# Crystals that contain arsenic and their density of states near the Fermi level and volume per atom

We calculated the density of states near the Fermi level and volume per atom of 9 crystals that contain arsenic with vdW-DF-cx, using SIESTA, and collected the results in the table. You can get the mean atomic mass from the formula alone, without any calculation of the crystal.

\begin{tabular}{lrrrr}
\hline
crystal & structure & mean atomic mass (u) & DOS within 0.2 eV of the Fermi level (states/eV per atom) & volume per atom (Å³) \\
\hline
CdPbAsCl & P3m1 & 107 & 0.227 & 26.84 \\
In5Sb3As2 & R3m & 109 & 0.049 & 32.96 \\
AlGaAsN & P3m1 & 46 & 0.136 & 17.03 \\
AlGa2As2N & Cm & 55 & 0.030 & 18.79 \\
As2SeO2 & I4/mmm & 52 & 0.070 & 14.72 \\
VAlAs2I2 & Cm & 80 & 0.342 & 27.02 \\
WMoAs2P2 & Cm & 82 & 0.194 & 16.04 \\
Li2CuAs & Heusler & 38 & 0.296 & 13.54 \\
AlIn2As3 & P-3m1 & 80 & 0.537 & 22.01 \\
\hline
\end{tabular}

Among these crystals, AlGa2As2N has the lowest density of states near the Fermi level (0.030 states/eV per atom) and AlIn2As3 the highest (0.537 states/eV per atom). In this table, density of states near the Fermi level and mean atomic mass show no clear relation.